**A table of volume per atom and density for crystals that contain aluminium**

The following table collects volume per atom and density for 14 crystals that contain aluminium. These are calculated values, obtained with PET-MAD-S 1.6 using UPET 0.3.1. The column with the mean atomic mass is not calculated. Its values follow from the formula of each crystal.

| crystal | volume per atom (Å³) | density (g/cm³) | mean atomic mass (u) |
|---|---|---|---|
| Al3GaP4 (Pm) | 20.5 | 2.777 | 34 |
| Al6SbAsP4 (Cm) | 22.3 | 3.000 | 40 |
| Cs2NaAlCl6 (Fm-3m) | 27.2 | 3.221 | 53 |
| Al3As2P (Cmc2_1) | 22.1 | 3.273 | 44 |
| Sc5Al3N8 (P-6m2) | 12.1 | 3.573 | 26 |
| Al4SbAs2P (Pmm2) | 23.8 | 3.582 | 51 |
| AlGa3AsP3 (R3m) | 20.9 | 4.007 | 50 |
| CsAlTeSe (Fmmm) | 34.6 | 4.402 | 92 |
| Al3InN4 (Cm) | 11.6 | 4.496 | 31 |
| BaZrAl2O6 (P2_1/m) | 13.9 | 4.523 | 38 |
| Ga3AlAs4 (Pm) | 22.9 | 4.864 | 67 |
| AlInCu2Se4 (P-3m1) | 24.0 | 5.049 | 73 |
| ScAl2In3N6 (P31m) | 13.5 | 5.401 | 44 |
| Al3Pt2 (P-3m1) | 16.0 | 9.771 | 94 |

There is a tendency in the table for the mean atomic mass to be higher where the volume per atom is larger. The tendency is not without exceptions. Compare Al4SbAs2P with Al3Pt2: the volume per atom of Al4SbAs2P, 23.8 Å³, is larger than the 16.0 Å³ of Al3Pt2, and yet the mean atomic mass of Al4SbAs2P, 51 u, is lower than that of Al3Pt2, 94 u. Of all the crystals listed, CsAlTeSe has the largest volume per atom, at 34.6 Å³. The smallest volume per atom belongs to Al3InN4, at 11.6 Å³.